**Computed shear modulus, maximum zone-centre phonon frequency without LO shift and density for crystals that contain cobalt**

The 10 crystals that contain cobalt in the table were treated with MACE-MPA-0 in MACE 0.3.16, and their shear modulus, maximum zone-centre phonon frequency without LO shift and density are given as calculated.

| crystal | structure | shear modulus (GPa) | max. phonon at Γ, no LO shift (cm⁻¹) | density (g/cm³) |
|---|---|---|---|---|
| Co3Ni3Ru2 | P4mm | 107 | 208 | 9.81 |
| Fe14CoNi | Cmmm | 93 | 265 | 7.89 |
| Co3Pd | Pmmm | 91 | 218 | 9.61 |
| MnFe4Co2 | Fmm2 | 83 | 268 | 8.13 |
| TiCrCo4 | F-43m | 76 | 369 | 7.59 |
| Mg2Co3Ni3C2 | P-4m2 | 72 | 520 | 6.50 |
| Co4NiPdGe2O8 | C2/m | 61 | 690 | 6.35 |
| Co5Cu2Ag | Pm | 58 | 260 | 9.07 |
| MgCo5O6 | Cm | 53 | 490 | 4.65 |
| V3Co2RuSi3 | Imm2 | 32 | 320 | 5.84 |

Crystals with a higher shear modulus tend to have a higher density as well. TiCrCo4 is an exception: its shear modulus is higher than that of Co5Cu2Ag (76 GPa against 58 GPa), yet its density is lower (7.59 g/cm³ against 9.07 g/cm³). The shear modulus ranges from 32 GPa for V3Co2RuSi3 to 107 GPa for Co3Ni3Ru2.